Point defects in crystals that contain yttrium: maximum gap near the Fermi level and distance to the site's neighbours

We calculated the maximum gap near the Fermi level and distance to the site's neighbours of 14 point defects in crystals that contain yttrium with r2SCAN, using VASP, and collected the results in the table.

```
crystal     crystal structure                      defect  max. gap near the Fermi level (eV)  mean distance to neighbours (Å)
Y3ScO6                     R3  Ca-doped, cell of 30 atoms                               5.003                            2.368
LaY2Sc3O9                  Cm  Ca-doped, cell of 30 atoms                               3.570                            2.457
YVO4                 I4_1/amd                      25% Ta                               3.548                            1.845
RbYS2                    R-3m   K-doped, cell of 28 atoms                               2.742                            3.288
YNbSi2O8                I-4m2                      25% Ga                               2.714                            1.812
Y2O3                    P-3m1                     5.56% N                               2.634                            2.595
YAl3O6                     R3                    16.7% Ge                               2.304                            2.172
YSc2InN4                 P2/m                       25% O                               1.439                            2.362
Y3Au3Sb4                I-43d                    8.33% Hg                               0.696                            2.991
Y3Sc2Al2N7                R3m   O-doped, cell of 42 atoms                               0.654                            2.312
Y2Sc5N7                  R-3m                     4.76% O                               0.484                            2.374
YScN2                  P4/mmm   O-doped, cell of 32 atoms                               0.462                            2.408
Y3Sc4N7                   R3m                     4.76% C                               0.371                            2.377
YSc5N6                   Pmmm  Ti-doped, cell of 24 atoms                               0.273                            2.176
```

Ca-doped Y3ScO6 has the largest maximum gap near the Fermi level, 5.003 eV, and Ti-doped YSc5N6 the smallest, 0.273 eV. There is no clear tendency between maximum gap near the Fermi level and distance to the site's neighbours among these crystals. Mean maximum gap near the Fermi level: 3.296 eV for the 6 crystals that contain oxygen, 0.890 eV for all others.